The values below were calculated, not measured. They cover densities of states near the Fermi level for 20 crystals of two elements and were obtained with PBE in FLEUR MaX-R8.1. These calculations used structures relaxed previously with PBEsol. The mean atomic mass was not calculated but followed from the formula.

| crystal | mean atomic mass (u) | DOS within 0.2 eV of the Fermi level (states/eV per atom) |
|---|---|---|
| NiRu (P4/mmm) | 80 | 1.311 |
| CoRu2 (P-62m) | 87 | 1.185 |
| HfNb (C2/m) | 136 | 1.157 |
| HfTi (Cm) | 113 | 1.023 |
| CoSi (CsCl type) | 44 | 0.854 |
| Li5Y (P6/mmm) | 21 | 0.837 |
| TiAl2 (Cmcm) | 34 | 0.710 |
| Ru3Re (P6_3/mmc) | 122 | 0.681 |
| CaZn2 (Imma) | 57 | 0.516 |
| In2O (Pn-3m) | 82 | 0.510 |
| Ni5Si3 (Cmmm) | 47 | 0.445 |
| NbW2 (CdI2 type) | 154 | 0.444 |
| Hg3Sb2 (Pn-3m) | 169 | 0.437 |
| TiSi2 (Fddd) | 35 | 0.366 |
| Au2Bi (P6_3/mmc) | 201 | 0.355 |
| Cu2Pt (cubic Laves) | 107 | 0.340 |
| NbSi2 (Fddd) | 50 | 0.329 |
| LiBi (P4/mmm) | 108 | 0.321 |
| Al2Cu3 (R-3m) | 49 | 0.294 |
| TaN (wurtzite) | 97 | 0.207 |

In density of states near the Fermi level, the table spanned 0.207 states/eV per atom (TaN) to 1.311 states/eV per atom (NiRu). No clear relation between mean atomic mass and density of states near the Fermi level was found in this table. Of the crystals listed, 3 contain ruthenium. Their mean density of states near the Fermi level was 1.059 states/eV per atom, that of the others 0.538 states/eV per atom.